Calculated values of band gaps for 11 crystals that contain gallium follow. Method: PBE0. Program: VASP 6.6.1. All structures had been relaxed with PBE prior to the calculations. The mean atomic mass requires no calculation beyond the formula.

| crystal | structure | band gap (eV) | mean atomic mass (u) |
|---|---|---|---|
| GaInCu2O4 | Pnnm | 2.5 | 46.95 |
| AlGaCu2O4 | P-3m1 | 3.4 | 35.97 |
| Al3Ga3Sb2As4 | Cm | 1.9 | 69.44 |
| TiGa2O5 | C2/c | 4.7 | 33.41 |
| Ga2InAs3 | P3m1 | 1.0 | 79.84 |
| ScAlGa4In2O12 | P1 | 4.1 | 38.62 |
| Al3GaSb4 | P-43m | 1.8 | 79.71 |
| AlGaF6 | R-3 | 9.0 | 26.34 |
| Sc2GaN3 | I4/mmm | 2.3 | 33.61 |
| ScGa2BP4 | Pm | 2.2 | 39.89 |
| GaAlN2 | P-4m2 | 4.7 | 31.18 |

Range of the band gap: from 1.0 eV for Ga2InAs3 to 9.0 eV for AlGaF6. Where the band gap is larger, the mean atomic mass is usually lower. ScAlGa4In2O12 has a larger band gap than Sc2GaN3 (4.1 eV against 2.3 eV). Its mean atomic mass is nevertheless higher: 38.62 u against 33.61 u.